**Volume per atom and band gap of crystals that contain oxygen**

For 9 crystals that contain oxygen, the volume per atom and band gap were computed at the PBE level in CP2K and are listed here. We did not compute the mean atomic mass. It was obtained from the chemical formula.

| crystal | structure | volume per atom (Å³) | mean atomic mass (u) | band gap (eV) |
|---|---|---|---|---|
| YScMn2O6 | P-3m1 | 12.1 | 34 | 0.000 |
| LiTiO2 | R-3m | 9.2 | 22 | 0.000 |
| Li2InRhO4 | P-3m1 | 13.1 | 37 | 0.303 |
| Hf3TiO8 | P-4m2 | 10.9 | 59 | 2.303 |
| GeO2 | P6_322 | 18.1 | 35 | 2.947 |
| Y2SO2 | P-3m1 | 16.6 | 48 | 3.005 |
| Lu2YScO6 | R32 | 14.0 | 58 | 3.056 |
| Hf3SnO8 | I-42m | 11.3 | 65 | 3.610 |
| CsReO4 | I4_1/amd | 23.4 | 64 | 4.437 |

In most cases, the crystals with the higher mean atomic mass also showed the larger band gap. Comparing Hf3TiO8 with Y2SO2 gave an exception. Hf3TiO8 had a higher mean atomic mass, 59 u against 48 u, and still a band gap that was smaller, 2.303 eV against 3.005 eV.